Computed volume per atom and density for crystals of two elements

Below are the calculated volume per atom and density of 9 crystals of two elements. All values come from r2SCAN calculations in GPAW.

```
crystal    structure  volume per atom (Å³)  density (g/cm³)
HfF2          I4/mmm                  12.3              9.7
Al3Ni2         P-3m1                  13.6              4.9
PtRu7          P-6m2                  13.8             13.6
AlMo3          Pm-3n                  15.2              8.6
ScAl3     Cu3Au type                  17.1              3.1
HfMo2    cubic Laves                  18.0             11.4
Ta3Sn          Pm-3n                  18.6             14.8
Mg3Cd       P6_3/mmc                  21.4              3.6
AuSn4         I4_1/a                  26.1              8.5
```

No clear link between the density and the volume per atom is apparent in these data. For each crystal the density follows from the mean atomic mass in u divided by the volume per atom in Å³, multiplied by 1.6605 to give g/cm³. The largest volume per atom belongs to AuSn4 (26.1 Å³). The smallest belongs to HfF2 (12.3 Å³).